### Comparison of crystals that contain indium by mean nearest-neighbour distance, minimum optical phonon frequency and maximum zone-centre phonon frequency without LO shift

For 12 crystals that contain indium, the table gives the mean nearest-neighbour distance, minimum optical phonon frequency and maximum zone-centre phonon frequency without LO shift. These are calculated values, obtained with PET-MAD-S 1.6 in UPET 0.3.1.

```
crystal,mean nearest-neighbour distance (Å),min. optical phonon at Γ (cm⁻¹),"max. phonon at Γ, no LO shift (cm⁻¹)"
InAgAu (half-Heusler),2.7905,105.5,130.9
In2AgBiSe2 (I-4m2),2.6963,26.8,192.0
InCu6Bi (Pmm2),2.5824,64.7,207.6
SrIn2P2 (P6_3/mmc),2.7295,34.8,283.0
GaIn3SbP3 (Pmm2),2.5129,49.7,332.5
AlGaIn4As6 (Cm),2.5570,45.4,338.1
GaIn2As2P (P3m1),2.5131,31.6,347.1
BeInAs (P6_3/mmc),2.5798,-28.8,588.5
Sc4GaInN6 (C2/m),2.2010,106.9,635.1
Sc4InN5 (R-3m),2.2478,106.2,668.0
Al4In2As5N (P3m1),2.3503,35.4,711.3
LaV2InO8 (I-4m2),1.8112,-80.7,912.5
```

The largest mean nearest-neighbour distance in the table belongs to InAgAu, at 2.7905 Å. At the other end, LaV2InO8 has the smallest mean nearest-neighbour distance, at 1.8112 Å. The mean nearest-neighbour distance mostly runs against the maximum zone-centre phonon frequency without LO shift. Crystals whose maximum zone-centre phonon frequency without LO shift is higher generally show a smaller mean nearest-neighbour distance. There are exceptions, BeInAs among them. Its maximum zone-centre phonon frequency without LO shift (588.5 cm⁻¹) is higher than that of GaIn3SbP3 (332.5 cm⁻¹), while its mean nearest-neighbour distance (2.5798 Å) is larger than that of GaIn3SbP3 (2.5129 Å). Negative values in this phonon table are how imaginary frequencies are listed. If one appears, the crystal is not stable in the structure given here.